Calculations with r2SCAN in the unnamed code provided the formation energy and density of 13 crystals that contain lanthanum, which are summarized in the table below.

<table>
<tr><th>crystal</th><th>formation energy (eV/atom)</th><th>density (g/cm³)</th></tr>
<tr><td>RbLaSeO (Pmm2)</td><td>-2.205</td><td>4.1</td></tr>
<tr><td>LaNbS4 (C2/c)</td><td>-1.637</td><td>4.2</td></tr>
<tr><td>KLaTi2Se6 (P4/mmm)</td><td>-1.433</td><td>5.0</td></tr>
<tr><td>CaLa2Se4 (I-42d)</td><td>-2.328</td><td>5.7</td></tr>
<tr><td>LaInO (P4/nmm)</td><td>-2.284</td><td>6.2</td></tr>
<tr><td>LaTiO3 (Pnma)</td><td>-3.514</td><td>6.3</td></tr>
<tr><td>LaNi2Si2 (I4/mmm)</td><td>-0.778</td><td>6.4</td></tr>
<tr><td>LaInAs (I4_1md)</td><td>-0.894</td><td>6.5</td></tr>
<tr><td>La3ZrO (Pm-3m)</td><td>-1.143</td><td>6.6</td></tr>
<tr><td>LaRhSi (P2_13)</td><td>-1.058</td><td>6.9</td></tr>
<tr><td>La2AlGaNi8 (P-6m2)</td><td>-0.372</td><td>7.9</td></tr>
<tr><td>LaRh3Si2 (P6/mmm)</td><td>-1.078</td><td>8.4</td></tr>
<tr><td>LaAu2Ge2 (I4/mmm)</td><td>-0.646</td><td>10.8</td></tr>
</table>

There is a general tendency for the density to be higher in crystals whose formation energy is higher. Not every pair follows the rule. For LaNbS4 the formation energy is -1.637 eV/atom and for LaTiO3 it is -3.514 eV/atom, yet the density of LaNbS4 (4.2 g/cm³) is lower than that of LaTiO3 (6.3 g/cm³). The mean formation energy is -1.136 eV/atom for the crystals outside the group of 4 that contain oxygen, and -2.286 eV/atom within that group. At the upper end of the formation energy column stands La2AlGaNi8 with -0.372 eV/atom. At the lower end stands LaTiO3 with -3.514 eV/atom.